## Calculated maximum atomic spin moments of crystals that contain titanium

For 13 crystals that contain titanium we calculated the maximum atomic spin moments with r2SCAN in GPAW. The values are set out in the following table. Mean atomic masses are taken from the formulae rather than from the calculations.

\begin{tabular}{lrrr}
\hline
crystal & structure & max. spin moment of an atom (μB) & mean atomic mass (u) \\
\hline
TiMn2Ga5 & I4/mmm & 3.041 & 63.3 \\
TiAl8CoNi4 & P2/m & 1.107 & 39.8 \\
TiV3O8 & Immm & 1.084 & 27.4 \\
TiV3O8 & Pm & 1.061 & 27.4 \\
TiVO4 & P2\_1/c & 0.981 & 27.1 \\
Ti3VO8 & Immm & 0.956 & 26.9 \\
LaTiAl2O6 & P4/mmm & 0.938 & 33.7 \\
HfTi2VO8 & C222 & 0.924 & 37.8 \\
TiSbO3 & R3m & 0.768 & 43.5 \\
TiCu2O4 & spinel & 0.667 & 34.1 \\
TiCu3O4 & P2/m & 0.625 & 37.8 \\
TiNbO4 & I-4m2 & 0.458 & 34.1 \\
Sc2TiBiO6 & R3 & 0.272 & 44.3 \\
\hline
\end{tabular}

The largest maximum atomic spin moment belongs to TiMn2Ga5 (3.041 μB) and the smallest to Sc2TiBiO6 (0.272 μB). No clear trend links mean atomic mass with maximum atomic spin moment across these crystals. Whether each of these crystals can actually be prepared is not shown by such calculations, and some of them are purely hypothetical.